Crystals that contain gallium: minimum direct gaps

Calculations with LDA in FLEUR MaX-R8.1 gave the minimum direct gaps of 12 crystals that contain gallium. The table shows the results. A separate relaxation with PBE gave the crystal structures used here. The mean atomic mass is set by the formula of each crystal. The calculations do not affect it.

```
crystal      structure  minimum direct gap (eV)  mean atomic mass (u)
Al2Ga2SbAs3         Cm                     0.33                  67.5
GaAuO3            C2/c                     1.54                  62.9
GaAgO2        P6_3/mmc                     1.58                  52.4
GaIn3O6             R3                     1.16                  51.0
Ga3InO6             Cm                     1.25                  42.0
GaCuO2        P6_3/mmc                     1.40                  41.3
GaAlP2            P3m1                     1.36                  39.7
AlGa6N7           C2/m                     0.79                  38.8
AlGa2InO6           R3                     2.40                  37.7
ScGaN2            R-3m                     2.61                  35.7
Al2GaInO6           R3                     3.03                  33.5
AlGaO3             R-3                     3.83                  28.9
```

The smallest minimum direct gap belongs to Al2Ga2SbAs3 (0.33 eV). The largest belongs to AlGaO3 (3.83 eV). The mean atomic mass tends to fall as the minimum direct gap rises. When the minimum direct gap is larger, the mean atomic mass is mostly lower.

An exception is GaAuO3. Its minimum direct gap of 1.54 eV is larger than the 0.79 eV of AlGa6N7. Its mean atomic mass of 62.9 u is higher than the 38.8 u of AlGa6N7. This is not the only exception. For GaAgO2 and GaAlP2, the minimum direct gap is 1.58 eV and 1.36 eV, so GaAgO2 has the larger minimum direct gap. The mean atomic mass is 52.4 u for GaAgO2 and 39.7 u for GaAlP2, so the mean atomic mass of GaAgO2 is higher.